We calculated the band gap and effective hole mass of 7 crystals that contain selenium with PBE, using CP2K, and collected the results in this table. These calculations start from structures that were relaxed with LDA beforehand. The mean atomic mass column comes straight from the chemical formula, not from the calculations.

| crystal | mean atomic mass (u) | band gap (eV) | hole mass (mₑ) |
|---|---|---|---|
| CsRb3WSeO6 (P3) | 62.3 | 2.5 | 1.78 |
| Cs3RbWSeO6 (P3) | 70.3 | 2.3 | 1.10 |
| Cs2Rb2WSeO6 (P3) | 66.3 | 2.3 | 1.03 |
| GaInSe3 (Cm) | 84.3 | 0.4 | 0.66 |
| NaTaSeS (P-6m2) | 78.7 | 0.5 | 0.47 |
| Zn3Cd2Se2S3 (R3m) | 67.5 | 1.2 | 0.33 |
| Cd8Se7S (Pm) | 92.8 | 0.8 | 0.21 |

CsRb3WSeO6 comes out on top for effective hole mass with 1.78 mₑ, while Cd8Se7S sits at the bottom with 0.21 mₑ. There is a general tendency here: the effective hole mass is mostly smaller where the mean atomic mass is higher.

GaInSe3 and Zn3Cd2Se2S3 go against the trend. With 84.3 u against 67.5 u, GaInSe3 has the higher mean atomic mass, yet its effective hole mass of 0.66 mₑ is larger than the 0.33 mₑ of Zn3Cd2Se2S3. For the 3 crystals that contain oxygen, the mean effective hole mass comes to 1.30 mₑ. The remaining crystals average 0.42 mₑ. Although the mean atomic mass of Cs2Rb2WSeO6 (66.3 u) is close to that of Zn3Cd2Se2S3 (67.5 u), the effective hole mass is quite different: 1.03 mₑ for Cs2Rb2WSeO6 and 0.33 mₑ for Zn3Cd2Se2S3.